We report here the elastic constant C44, minimum direct gap and elastic constant C33 of 13 crystals that contain sulfur, each calculated with LDA in VASP 6.6.1.

```
crystal             C44 (GPa)  minimum direct gap (eV)  C33 (GPa)
SiPbS4 (P-4m2)          10.87                      0.5         33
Mg3TeS2 (P3m1)          11.99                      1.2         86
MgCdSeS (R3m)           14.75                      1.6         91
Cd6SeS5 (P3m1)          15.36                      0.6        102
TiSnS4 (I-4)            17.07                      1.1         47
MgS (wurtzite)          17.87                      3.3         82
WS2 (P6_3/mmc)          20.64                      1.9         54
ZrTiSn2S2O4 (I4mm)      23.62                      1.2         92
Sn4SeS7 (R3m)           25.74                      0.7         94
Zn3TeS2 (P3m1)          26.63                      0.2        136
Zn2SeS (R3m)            29.31                      1.5        141
Al2CS (P3m1)            40.82                      2.3        183
Zn5TeS4 (I-4m2)         45.65                      1.2        103
```

With few exceptions, the elastic constant C33 is higher where the elastic constant C44 is higher. For TiSnS4 and Mg3TeS2, the trend does not hold: the elastic constant C44 is 17.07 GPa for TiSnS4 and 11.99 GPa for Mg3TeS2, whereas the elastic constant C33 is 47 GPa and 86 GPa, respectively, so the elastic constant C33 of TiSnS4 is lower. A further exception is WS2 compared with MgCdSeS: its elastic constant C44 is higher (20.64 GPa against 14.75 GPa), yet its elastic constant C33 is lower (54 GPa against 91 GPa). Of all entries, Al2CS has the highest elastic constant C33 (183 GPa) and SiPbS4 the lowest (33 GPa).